The change in volume per atom, substitution energy and distance to the site's neighbours of tantalum-doped crystals, as calculated

Below are the change in volume per atom, substitution energy and distance to the site's neighbours of 9 tantalum-doped crystals, all calculated with PET-OMat-S in UPET.

| crystal | crystal structure | defect | change in volume (%) | substitution energy (eV) | mean distance to neighbours (Å) |
|---|---|---|---|---|---|
| YNbO4 | C2/c | Ta-doped, cell of 24 atoms | -0.39 | -0.98 | 1.913 |
| HfO2 | P4_2/nmc | Ta-doped, cell of 24 atoms | -1.69 | 3.49 | 1.998 |
| HfTiN2 | P4/mmm | Ta-doped, cell of 32 atoms | -0.66 | 1.46 | 2.201 |
| Nb2PC | P6_3/mmc | Ta-doped, cell of 32 atoms | -0.11 | -0.04 | 2.213 |
| ZrC | rock salt | Ta-doped, cell of 32 atoms | -1.04 | 0.14 | 2.288 |
| CuInS2 | I-42d | Ta-doped, cell of 32 atoms | -0.33 | 0.98 | 2.359 |
| WB2 | P6_3/mmc | Ta-doped, cell of 48 atoms | 0.36 | -0.88 | 2.366 |
| SnS2 | I4_1/amd | Ta-doped, cell of 24 atoms | -0.04 | -1.41 | 2.482 |
| RuTe2 | Pnnm | Ta-doped, cell of 24 atoms | 2.45 | 1.44 | 2.746 |

In terms of change in volume per atom, the range runs from -1.69 % for Ta-doped HfO2 up to 2.45 % for Ta-doped RuTe2. Crystals with a larger change in volume per atom mostly have a larger distance to the site's neighbours as well, though not in every case. Against this, Ta-doped YNbO4 has a larger change in volume per atom than Ta-doped ZrC (-0.39 % against -1.04 %), while its distance to the site's neighbours is smaller: 1.913 Å against 2.288 Å. The defects are neutral, and their energies are for atoms exchanged with the pure elements.